### Table of ionisation energy and minimum direct gap for films with (001) faces

For 12 films with (001) faces, I computed the ionisation energy and minimum direct gap with the unnamed code at the HSE06 level, and the results are collected in the following table. Before these calculations, I relaxed the crystal structures with PBE.

```
crystal          crystal structure                     film  ionisation energy (eV)  minimum direct gap (eV)
CO2(001)                  P4_12_12                   12.7 Å                   10.57                    7.850
Rb3B3H8F4(001)                   –   10 Å, F at the surface                    7.43                    6.756
RbBH4(001)                       –   10 Å, H at the surface                    7.43                    6.725
RbF(001)                 rock salt                   17.2 Å                    7.07                    6.538
Zr3HfO8(001)                  Immm                    6.9 Å                    8.46                    5.298
RbBiO2(001)                   C2/c                    7.6 Å                    5.05                    3.085
Mg3Zn2O5(001)                 Immm                   15.1 Å                    6.51                    2.764
In2WO6(001)               P4_2/mnm                   14.5 Å                    5.60                    2.655
Rb3B3H8Cl4(001)                  –  10 Å, Cl at the surface                    4.63                    2.415
Si(001)                       Ia-3          6.7 Å, H-capped                    4.73                    1.766
Mg2ZnO3(001)                  Immm                    4.5 Å                    4.74                    1.754
SrCaSi(001)                   Pnma                    9.1 Å                    2.64                    0.590
```

A higher ionisation energy usually goes together with a larger minimum direct gap in this table. Mg2ZnO3(001) does not fit this tendency: its ionisation energy is higher than that of Rb3B3H8Cl4(001) (4.74 eV against 4.63 eV), yet its minimum direct gap is smaller (1.754 eV against 2.415 eV). Among these crystals, the minimum direct gap reaches its maximum of 7.850 eV for CO2(001) and its minimum of 0.590 eV for SrCaSi(001).